Calculated elastic constant C11, elastic constant C12 and volume per atom of crystals that contain aluminium

The following table summarises elastic constant C11, elastic constant C12 and volume per atom for 6 crystals that contain aluminium. The values were computed in VASP at the r2SCAN level.

```
crystal             C11 (GPa)  C12 (GPa)  volume per atom (Å³)
AlN (rock salt)         476.6      179.4                 8.202
AlPd3 (Cu3Au type)      222.4      165.0                14.544
Sc3AlC (Pm-3m)          232.5       41.5                18.340
Al4GaAs3P2 (I-4m2)      156.3       29.2                21.843
AlGa4As5 (I-4)          127.1       42.0                22.781
Al2SbAs (P-4m2)         122.1       24.5                26.075
```

For Al2SbAs, a volume per atom of 26.075 Å³ is obtained, the largest in the table. The smallest, 8.202 Å³, is obtained for AlN. Crystals with a higher elastic constant C11 tend to have a smaller volume per atom, though not without exceptions. An exception is seen for Sc3AlC and AlPd3: Sc3AlC has the higher elastic constant C11 of the two (232.5 GPa against 222.4 GPa), yet its volume per atom is larger (18.340 Å³ against 14.544 Å³). A mean volume per atom of 23.566 Å³ is obtained for the 3 crystals that contain arsenic, compared with 13.695 Å³ for the rest.